**Formation energy, elastic constant C13, elastic constant C44 and Poisson's ratio calculated for crystals that contain carbon**

Below are the calculated formation energy, elastic constant C13, elastic constant C44 and Poisson's ratio of 9 crystals that contain carbon. All values come from PET-OMAD-S calculations in UPET.

```
crystal            formation energy (eV/atom)  C13 (GPa)  C44 (GPa)  Poisson's ratio
ZrHf4C5 (R-3m)                        −0.9945      137.9     181.40            0.216
TaVC2 (P-6m2)                         −0.4920      213.6     109.46            0.298
Ta3NbC4 (I4/mmm)                      −0.6764      131.2     103.66            0.286
TaNbC2 (P4/mmm)                       −0.6614      132.9     100.32            0.289
ZrHf3Al2C2 (P3m1)                     −0.7264       65.9      90.23            0.213
Al2CS (R-3m)                          −0.4458       44.3      83.61            0.189
SrScB4C4 (P4/m)                       −0.3116       34.7      57.07            0.234
Ca4CCl4 (I4/mmm)                      −1.5699       40.2      35.63            0.266
MgTl2C2 (P-3m1)                        1.2601       44.4      12.22            0.375
```

In general, the elastic constant C13 is higher where the elastic constant C44 is higher. SrScB4C4 does not follow this tendency: its elastic constant C44 is higher than that of MgTl2C2 (57.07 GPa compared with 12.22 GPa), yet its elastic constant C13 is lower (34.7 GPa compared with 44.4 GPa). Among these crystals, the elastic constant C44 is highest for ZrHf4C5, at 181.40 GPa, and lowest for MgTl2C2, at 12.22 GPa.